Below are the calculated density and volume per atom of 14 crystals that contain cadmium. The calculations used SevenNet-l3i5+D3(BJ) as implemented in SevenNet 0.13.0. The mean atomic mass is not a result of the calculations, but follows directly from the chemical formula.

```
crystal,structure,mean atomic mass (u),density (g/cm³),volume per atom (Å³)
Al6Cd4SO12,I-43m,36,4.0,15.26
CdBr2,P-4m2,91,4.5,33.52
Cd3Sn3Se5S,P3m1,93,4.9,31.81
CdSiAs2,I-42d,73,5.1,23.84
MgCd3Te2Se2,P3m1,97,5.2,31.21
Cd7HgSe2S6,Cm,84,5.3,26.25
ZnCdSe2,P-4m2,84,5.4,25.59
LiCd5O3F5,R3m,51,5.5,15.32
InCdAgSe3,Cc,95,5.6,28.13
Zn5CdTe6,Cm,100,5.7,29.37
ZnCd2Sn3O6,Cm,62,5.7,18.09
In2CdTe4,I-4,122,5.8,34.69
MgCd7O8,R3m,59,6.0,16.18
HfCd4SiO8,P2/m,56,7.7,12.11
```

There is a general tendency for a higher mean atomic mass to go with a larger volume per atom. The tendency does not hold for Zn5CdTe6 and CdBr2. Although the mean atomic mass of Zn5CdTe6 is higher (100 u compared with 91 u), its volume per atom of 29.37 Å³ is smaller than the 33.52 Å³ of CdBr2. Among the 5 crystals that contain oxygen, the volume per atom averages 15.39 Å³. For the remaining crystals, the average is 29.38 Å³. Not every crystal in this set has necessarily been made, and some exist only on paper. Calculations of this kind cannot settle whether they can be.